Values of mean nearest-neighbour distance and maximum atomic spin moment were calculated for 8 films that contain manganese using LDA in SIESTA and are tabulated here.

| crystal | crystal structure | film | mean nearest-neighbour distance (Å) | max. spin moment of an atom (μB) |
|---|---|---|---|---|
| CaMnO3(100) | Pnma | 10.6 Å | 1.90 | 2.60 |
| MnFe(110) | CsCl type | 5.9 Å | 2.32 | 1.54 |
| MnFe2Co3(010) | – | 12 Å, Mn at the surface | 2.36 | 3.02 |
| MnZn2Ni3(110) | – | 12 Å, Mn at the surface | 2.41 | 3.83 |
| Mn2Fe3Ni5(110) | – | 9 Å, Mn at the surface | 2.41 | 3.71 |
| MnNiSb(110) | half-Heusler | 8.2 Å | 2.43 | 3.90 |
| MnPtSb(110) | half-Heusler | 11.0 Å | 2.59 | 3.95 |
| MnAu2(001) | I4/mmm | 4.3 Å | 2.73 | 3.97 |

Ranked by mean nearest-neighbour distance, the crystals largely follow the same ranking in maximum atomic spin moment, but the match is not exact. One exception is MnFe(110) compared with CaMnO3(100). Its mean nearest-neighbour distance of 2.32 Å exceeds the 1.90 Å of CaMnO3(100), while its maximum atomic spin moment of 1.54 μB is smaller than the 2.60 μB of CaMnO3(100). The largest and smallest values of maximum atomic spin moment are found for MnAu2(001) (3.97 μB) and MnFe(110) (1.54 μB) respectively.